Computed with PBEsol (unnamed code): longitudinal speed of sound and maximum zone-centre phonon frequency without LO shift for 19 crystals of space group Imm2.

```
crystal,longitudinal speed of sound (km/s),"max. phonon at Γ, no LO shift (cm⁻¹)"
Mg2Zn2CdTe5,3.6,292.80
Zn3Te2Se,4.0,213.69
HfTa2Nb2C5,7.2,657.16
Ga3AsP2,5.6,369.85
In5SbAs4,3.9,217.74
Si5Ge7Sn2,5.4,389.26
Be4CdSe4S,5.4,589.17
In3AsP2,4.5,322.39
AuSi2P3,5.7,513.83
SiGeSnPbO8,6.8,768.99
HfSiGeSnO8,7.4,830.64
Al5As2P3,6.9,435.52
Al5SbAs2P2,6.1,425.19
Zn2CdHg2Te5,3.2,177.72
Mg2Zn2CdO5,5.9,588.14
Al2GaB2As5,6.0,604.36
In5As4P,4.2,307.47
GaIn2Bi3,2.9,170.48
MgCdHg3Te5,2.9,258.46
```

For the 4 entries that contain tellurium, the longitudinal speed of sound averages 3.4 km/s. The remaining ones average 5.6 km/s. Crystals with a higher maximum zone-centre phonon frequency without LO shift mostly have a higher longitudinal speed of sound too. One exception is Be4CdSe4S. Its maximum zone-centre phonon frequency without LO shift is higher than that of Al5SbAs2P2 (589.17 cm⁻¹ vs 425.19 cm⁻¹), but its longitudinal speed of sound is lower (5.4 km/s vs 6.1 km/s). A further case is Al2GaB2As5, whose maximum zone-centre phonon frequency without LO shift of 604.36 cm⁻¹ is higher than the 435.52 cm⁻¹ of Al5As2P3, even though its longitudinal speed of sound of 6.0 km/s is lower than the 6.9 km/s of Al5As2P3.